Calculated mean nearest-neighbour distance, ionisation energy and energy above the bulk for sheets that contain tin

The following 12 sheets that contain tin were calculated with PBE+D3(BJ) in VASP, and the table reports their mean nearest-neighbour distance, ionisation energy and energy above the bulk.

\begin{tabular}{lrrrr}
\hline
crystal & form & mean nearest-neighbour distance (Å) & ionisation energy (eV) & energy above the bulk (J/m²) \\
\hline
TiSn4S10 & single layer & 2.53 & 6.45 & 0.353 \\
Sn3Se4S2 & 2 layers & 2.65 & 5.99 & 0.357 \\
ZrTiSn2S8 & single layer & 2.48 & 6.57 & 0.361 \\
Sn2Se3S & 2 layers & 2.66 & 5.94 & 0.368 \\
Zr2HfSnS8 & single layer & 2.54 & 6.47 & 0.374 \\
HfSn2Se6 & 2 layers & 2.70 & 5.79 & 0.374 \\
ZrPtSn2Se8 & 2 layers & 2.58 & 5.70 & 0.382 \\
TiSn3Se8 & 2 layers & 2.63 & 5.94 & 0.384 \\
Hf2TiSnS8 & single layer & 2.49 & 6.34 & 0.389 \\
HfSnSe4 & 2 layers & 2.69 & 5.73 & 0.402 \\
Pt3SnSe6S2 & single layer & 2.48 & 5.39 & 0.501 \\
SnPbO2 & 4 layers & 2.28 & 4.71 & 0.548 \\
\hline
\end{tabular}

A higher energy above the bulk usually goes with a lower ionisation energy in this table. Hf2TiSnS8 and HfSn2Se6 run counter to this tendency. Hf2TiSnS8 has the higher energy above the bulk of the two, 0.389 J/m² against 0.374 J/m², but a higher ionisation energy, 6.34 eV against 5.79 eV. Another exception concerns Zr2HfSnS8 and Sn3Se4S2. Although the energy above the bulk of Zr2HfSnS8 (0.374 J/m²) is higher than that of Sn3Se4S2 (0.357 J/m²), the ionisation energy of Zr2HfSnS8 (6.47 eV) is higher than that of Sn3Se4S2 (5.99 eV). Splitting the table by whether the crystals contain titanium gives mean ionisation energies of 6.33 eV for those 4 and 5.71 eV for the rest. The ionisation energy is highest for ZrTiSn2S8 and lowest for SnPbO2, with values of 6.57 eV and 4.71 eV respectively.